Computed minimum direct gaps for crystals that contain selenium

Using rev-vdW-DF2 as implemented in VASP, we computed the minimum direct gaps of 14 crystals that contain selenium. The table below summarizes these values. The crystal structures used here had been relaxed beforehand with a different method, PBE+D3(BJ). Unlike the other columns, the mean atomic mass comes from the formula rather than from the calculations.

```
crystal	mean atomic mass (u)	minimum direct gap (eV)
Mo2SeS3 (P3m1)	61.2	1.339
SiSe2 (Ibam)	62.0	1.694
Ga4TeSeS2 (P3m1)	68.7	0.151
SnSeS (P3m1)	76.6	0.996
GeSe2 (Ibam)	76.9	0.773
WMo2Se3S3 (Cm)	78.8	1.353
Ga2In2Se3S (P3m1)	79.8	0.507
WMoSe2S2 (P3m1)	83.6	1.461
W2SeS3 (Pm)	90.5	1.304
InSe (C2/m)	96.9	0.958
WSeS (P6_3mc)	98.3	1.723
ScSbTe2Se (Cm)	100.2	0.453
W2Se3S (P-3m1)	106.1	0.987
W4Se7S (P3m1)	110.0	1.130
```

The minimum direct gap does not follow the mean atomic mass in any evident way across this set. With an almost equal mean atomic mass, 78.8 u for WMo2Se3S3 and 79.8 u for Ga2In2Se3S, the two crystals still differ clearly in their minimum direct gap: 1.353 eV against 0.507 eV.